We consider 9 crystals of two elements. Their densities were calculated at the PBE+D3 level with CP2K and are listed in the table. The mean atomic mass needs no calculation, since it follows from the chemical formula alone.

```
crystal    structure  density (g/cm³)  mean atomic mass (u)
AlCl3           C2/m            2.446                    33
MgAl5           P2/m            2.617                    27
LiBr       rock salt            3.598                    43
SiO2          rutile            4.166                    20
SrF2        fluorite            4.179                    42
GaSb     zinc blende            5.366                    96
GeC      zinc blende            5.775                    42
Ge5Pb           C2/m            5.953                    95
GaAg         WC type            8.741                    89
```

The values of the density span a range between AlCl3, at 2.446 g/cm³, and GaAg, at 8.741 g/cm³. A higher density is mostly accompanied by a higher mean atomic mass in this set, though not in every case. SiO2 runs against this trend. Its density is higher than that of AlCl3 (4.166 g/cm³ against 2.446 g/cm³), yet its mean atomic mass is lower (20 u against 33 u). Density is the mean atomic mass divided by the volume per atom. Compared with SiO2, AlCl3 has the heavier atoms but also the larger volume per atom, 22.6 Å³ against 8.0 Å³. The larger volume is what makes AlCl3 the less dense crystal.